Calculations with SevenNet-l3i5+D3(BJ), carried out in SevenNet 0.13.0, gave the elastic constant C44, formation energy and density of 16 crystals that contain silver shown in the table.

\begin{tabular}{lrrrr}
\hline
crystal & structure & C44 (GPa) & formation energy (eV/atom) & density (g/cm³) \\
\hline
CuAgI2 & P3m1 & 5 & -0.31 & 5.9 \\
LaAgTeO & P3m1 & 6 & -1.53 & 6.4 \\
LaAgSeO & P3m1 & 7 & -1.68 & 6.1 \\
AgSbO2 & P4mm & 7 & -0.72 & 7.7 \\
Li3AgF4 & R-3m & 8 & -2.53 & 4.4 \\
Li3AgCl4 & R-3m & 8 & -1.59 & 3.2 \\
LiTaNbAgO6 & R3 & 10 & -2.21 & 6.5 \\
Li3AgBr4 & R-3m & 11 & -1.42 & 4.5 \\
CdAg2GeSe4 & I-42m & 12 & -0.24 & 5.7 \\
AlAgS2 & I-42d & 12 & -0.82 & 4.0 \\
AgGaS2 & I-42d & 14 & -0.58 & 4.7 \\
YAgF4 & R-3m & 14 & -3.08 & 5.0 \\
AgBiO2 & P4mm & 14 & -0.64 & 9.5 \\
Zn2AlAgS4 & I-42m & 31 & -0.84 & 4.0 \\
Zn2AlAgO4 & I-42m & 33 & -1.63 & 5.5 \\
LiNbAgSbO6 & R3 & 79 & -1.74 & 6.1 \\
\hline
\end{tabular}

No clear relation between the density and the elastic constant C44 was found in this table. With 79 GPa, LiNbAgSbO6 showed the highest elastic constant C44 of all entries. At the other end, the elastic constant C44 of CuAgI2 was 5 GPa.

Calculations of this kind do not show whether all of these crystals can be made, and some of them exist only on paper.